The table lists the band gaps of 6 crystals of space group P3_221, calculated with HSE06 in VASP. Structures come from an earlier relaxation with PBEsol. The mean atomic mass is not a calculated result but follows from the formula.

| crystal | band gap (eV) | mean atomic mass (u) |
|---|---|---|
| SiO2 | 7.672 | 20.03 |
| SiSe2 | 2.341 | 62.01 |
| Se | 1.045 | 78.97 |
| HgO | 2.615 | 108.29 |
| TiO2 | 5.051 | 26.62 |
| HgSe | 1.190 | 139.78 |

On the whole, the mean atomic mass is lower where the band gap is larger. One exception is HgO compared with SiSe2: a larger band gap (2.615 eV against 2.341 eV), but a higher mean atomic mass (108.29 u against 62.01 u). Averaged over the 3 crystals that contain selenium, the band gap is 1.525 eV. For the others it is 5.113 eV.